I ran LDA calculations in CP2K for 13 films with (10-10) faces. The table gives their band gap, ionisation energy and electron affinity. Before these calculations, the structures were relaxed with PBEsol.

<table>
<tr><th>crystal</th><th>crystal structure</th><th>film</th><th>band gap (eV)</th><th>ionisation energy (eV)</th><th>electron affinity (eV)</th></tr>
<tr><td>SnC(10-10)</td><td>wurtzite</td><td>12.3 Å, H-capped</td><td>2.17</td><td>4.44</td><td>2.26</td></tr>
<tr><td>KTlCl2(10-10)</td><td>P-3m1</td><td>3.7 Å</td><td>3.26</td><td>6.02</td><td>2.77</td></tr>
<tr><td>AlInO3(10-10)</td><td>P6_3/mmc</td><td>5.6 Å</td><td>1.43</td><td>6.36</td><td>4.94</td></tr>
<tr><td>Zn2SeS(10-10)</td><td>P6_3mc</td><td>10.1 Å</td><td>1.54</td><td>5.59</td><td>4.06</td></tr>
<tr><td>Pb3Te2Se(10-10)</td><td>P-3m1</td><td>11.6 Å</td><td>0.33</td><td>4.74</td><td>4.42</td></tr>
<tr><td>SiC(10-10)</td><td>P6_3mc</td><td>5.3 Å, H-capped</td><td>3.20</td><td>5.07</td><td>1.87</td></tr>
<tr><td>GaAs(10-10)</td><td>wurtzite</td><td>3.5 Å</td><td>1.66</td><td>5.35</td><td>3.69</td></tr>
<tr><td>Sc2Al3InN6(10-10)</td><td>P31m</td><td>9.8 Å</td><td>2.12</td><td>4.59</td><td>2.47</td></tr>
<tr><td>In6PN5(10-10)</td><td>P31m</td><td>5.5 Å</td><td>0.70</td><td>5.47</td><td>4.77</td></tr>
<tr><td>ZnS(10-10)</td><td>P6_3mc</td><td>4.4 Å</td><td>0.63</td><td>4.89</td><td>4.26</td></tr>
<tr><td>AlAs(10-10)</td><td>wurtzite</td><td>13.9 Å</td><td>1.46</td><td>5.41</td><td>3.95</td></tr>
<tr><td>MgO(10-10)</td><td>P6_3/mmc</td><td>9.1 Å</td><td>3.05</td><td>5.59</td><td>2.54</td></tr>
<tr><td>InAs(10-10)</td><td>wurtzite</td><td>14.9 Å</td><td>0.35</td><td>4.93</td><td>4.58</td></tr>
</table>

Band gap and electron affinity mostly move in opposite directions. Where the band gap is larger, the electron affinity is usually smaller. KTlCl2(10-10) and SnC(10-10) go against this. KTlCl2(10-10) has the larger band gap, 3.26 eV against 2.17 eV. Yet its electron affinity is larger, 2.77 eV against 2.26 eV. AlInO3(10-10) and Pb3Te2Se(10-10) form a further exception. AlInO3(10-10) has 1.43 eV for its band gap and Pb3Te2Se(10-10) has 0.33 eV, so the band gap of AlInO3(10-10) is larger. Even so, AlInO3(10-10) has an electron affinity of 4.94 eV, which is larger than the 4.42 eV of Pb3Te2Se(10-10). The electron affinity of AlInO3(10-10) is the largest here, 4.94 eV. The electron affinity of SiC(10-10) is the smallest, 1.87 eV.